### Effective electron mass and minimum direct gap of crystals of three elements

The following table holds calculated values. It gives the effective electron mass and minimum direct gap for 16 crystals of three elements. The calculations used rev-vdW-DF2 in Quantum ESPRESSO. Unlike the other columns, the mean atomic mass does not come from the calculations. It is read off the formula.

| crystal | structure | electron mass (mₑ) | minimum direct gap (eV) | mean atomic mass (u) |
|---|---|---|---|---|
| Ge2Bi2Se5 | P-3m1 | 0.14 | 0.32 | 106.45 |
| Bi4Te3S3 | R3m | 0.21 | 0.31 | 131.49 |
| GaBP2 | P-6m2 | 0.25 | 0.96 | 35.62 |
| Ge2NF | Aem2 | 0.30 | 0.67 | 44.57 |
| SnPb3I8 | P3m1 | 0.35 | 1.94 | 146.29 |
| BaSnO2 | Pma2 | 0.41 | 1.76 | 72.01 |
| W2TeSe3 | P3m1 | 0.48 | 1.12 | 122.03 |
| La2Te2S | R-3m | 0.48 | 1.06 | 113.02 |
| MgPb3O4 | I4mm | 0.49 | 2.24 | 88.74 |
| MgSn3O4 | P4mm | 0.49 | 1.84 | 55.55 |
| W2Te3S | Cm | 0.60 | 0.98 | 130.42 |
| CaPbCl4 | P4/nmm | 0.62 | 3.29 | 64.85 |
| MgPbI4 | R-3m | 0.68 | 1.88 | 123.18 |
| Ge3SnI8 | P-6m2 | 0.74 | 1.84 | 112.65 |
| AlTlBr4 | C2/m | 0.77 | 2.89 | 91.83 |
| ScB7N8 | Cmm2 | 0.79 | 2.31 | 14.54 |

No crystal in the table has an effective electron mass above that of ScB7N8, which is 0.79 mₑ. None has an effective electron mass below that of Ge2Bi2Se5, which is 0.14 mₑ. Crystals with a larger minimum direct gap mostly have a larger effective electron mass as well. SnPb3I8 and W2Te3S form an exception. SnPb3I8 has the larger minimum direct gap of the two, with 1.94 eV against 0.98 eV. Its effective electron mass, however, is smaller, with 0.35 mₑ against 0.60 mₑ.